## Mean nearest-neighbour distance and formation energy of crystals that contain bismuth

With CP2K, the mean nearest-neighbour distance and formation energy were computed at the PBE+D3(BJ) level for 9 crystals that contain bismuth, which are collected in the following table. The column for the mean atomic mass is derived from the chemical formula of each crystal.

| crystal | structure | mean nearest-neighbour distance (Å) | formation energy (eV/atom) | mean atomic mass (u) |
|---|---|---|---|---|
| Bi3Sb5 | Cm | 2.97 | 0.002 | 154.47 |
| Bi4Te3S3 | P2/m | 2.88 | -0.331 | 131.49 |
| Bi5SbS6 | P3m1 | 2.84 | -0.364 | 113.25 |
| InBi2SbS6 | Cm | 2.59 | -0.427 | 84.69 |
| Sr4Sn2BiSbP4 | I4mm | 2.69 | -0.748 | 86.88 |
| LaBi2 | Cmmm | 3.34 | -0.762 | 185.62 |
| Bi4SbBrO4 | C2/m | 2.53 | -0.822 | 110.16 |
| Sr4BiSb | Cmmm | 3.38 | -0.832 | 113.54 |
| NaBiS2 | I4_1/amd | 2.82 | -0.875 | 74.02 |

The largest mean nearest-neighbour distance in the table is found for Sr4BiSb (3.38 Å), the smallest for Bi4SbBrO4 (2.53 Å). A tendency is seen for the mean nearest-neighbour distance to be larger where the mean atomic mass is higher.

An exception to this tendency is Bi4SbBrO4: its mean atomic mass is higher than that of NaBiS2 (110.16 u against 74.02 u), yet its mean nearest-neighbour distance is smaller (2.53 Å against 2.82 Å). An additional exception is observed when Bi3Sb5 is compared with Sr4BiSb. The mean atomic mass of Bi3Sb5 is higher (154.47 u against 113.54 u), whereas its mean nearest-neighbour distance (2.97 Å) is smaller than that of Sr4BiSb (3.38 Å).